The table below lists the maximum gap near the Fermi level, substitution energy, change in volume per atom and distance to the site's neighbours of 10 point defects in crystals that contain indium, all calculated with PBE in VASP.

```
crystal      crystal structure                                                               defect  max. gap near the Fermi level (eV)  substitution energy (eV)  change in volume (%)  mean distance to neighbours (Å)
InF3                      R-3c                                           Ga-doped, cell of 32 atoms                               3.789                    -0.186                -3.648                             1.94
Al5Ga2InN8               P-42m                                           Hg-doped, cell of 32 atoms                               1.561                     6.962                 3.240                             2.22
Al2GaInN4                 P3m1                                           Mg-doped, cell of 32 atoms                               1.513                    -0.934                -1.668                             2.04
GaInO3                     R32                                           Zr-doped, cell of 40 atoms                               1.501                    -4.203                 1.192                             2.14
YScInN3                   I4mm                                           Al-doped, cell of 30 atoms                               1.085                     2.281                -0.490                             2.31
AlGaInP3                  P3m1                                           Ge-doped, cell of 24 atoms                               0.954                     0.970                -1.229                             2.41
YSc2InN4                I4/mmm                                           Ca-doped, cell of 32 atoms                               0.856                     2.421                 1.427                             2.46
AlInCdO4                  Imma                                           Tl-doped, cell of 28 atoms                               0.678                     1.466                 1.508                             2.28
GaInP2                     R3m  C-doped, +1.5% biaxial strain in the (0001) plane, cell of 28 atoms                               0.435                     3.545                -1.466                             2.15
Al3InSb2AsP               Pmm2                                           Te-doped, cell of 32 atoms                               0.412                     0.742                 2.373                             2.81
```

Sort the crystals by maximum gap near the Fermi level, and their distances to the site's neighbours mostly run the other way. The trend does not hold for Al-doped YScInN3 and C-doped GaInP2. The maximum gap near the Fermi level of Al-doped YScInN3 (1.085 eV) exceeds that of C-doped GaInP2 (0.435 eV), while the distance to the site's neighbours of Al-doped YScInN3 (2.31 Å) is larger than the 2.15 Å of C-doped GaInP2.

The 3 crystals that contain phosphorus have a mean maximum gap near the Fermi level of 0.600 eV, while the others average 1.569 eV. Ga-doped InF3 has the largest maximum gap near the Fermi level in the table, 3.789 eV, while Te-doped Al3InSb2AsP has the smallest, 0.412 eV. The defect energies apply to neutral defects and count atoms as exchanged with the pure elements.